## Computed work function, density of states near the Fermi level and mean nearest-neighbour distance of films that contain thorium

Listed below are 8 films that contain thorium. For each, the work function, density of states near the Fermi level and mean nearest-neighbour distance were obtained by calculation with r2SCAN+rVV10 in the unnamed code.

| crystal | crystal structure | film | work function (eV) | DOS within 0.2 eV of the Fermi level (states/eV per atom) | mean nearest-neighbour distance (Å) |
|---|---|---|---|---|---|
| ThRu2Ge2(100) | I4/mmm | 8.5 Å | 4.3 | 0.65 | 2.547 |
| ThSb(001) | rock salt | 9.4 Å | 3.3 | 0.57 | 3.093 |
| Th2SiGe(010) | Pmc2_1 | 17.6 Å | 3.4 | 0.71 | 2.880 |
| Th2BiSb(001) | – | 13 Å, Bi at the surface | 3.8 | 0.64 | 3.167 |
| ThAl2(11-20) | P6/mmm | 4.4 Å | 4.1 | 1.18 | 2.792 |
| Th2SbAs(001) | – | 13 Å, As at the surface | 3.1 | 0.74 | 3.052 |
| ThCoSi3(100) | I4mm | 10.3 Å | 4.1 | 0.38 | 2.398 |
| Th2SnSb(001) | – | 13 Å, Sn at the surface | 3.9 | 0.62 | 3.139 |

For the crystals in the table, the work function does not follow the density of states near the Fermi level in any evident way. The highest density of states near the Fermi level in the table belongs to ThAl2(11-20), with 1.18 states/eV per atom, and the lowest to ThCoSi3(100), with 0.38 states/eV per atom.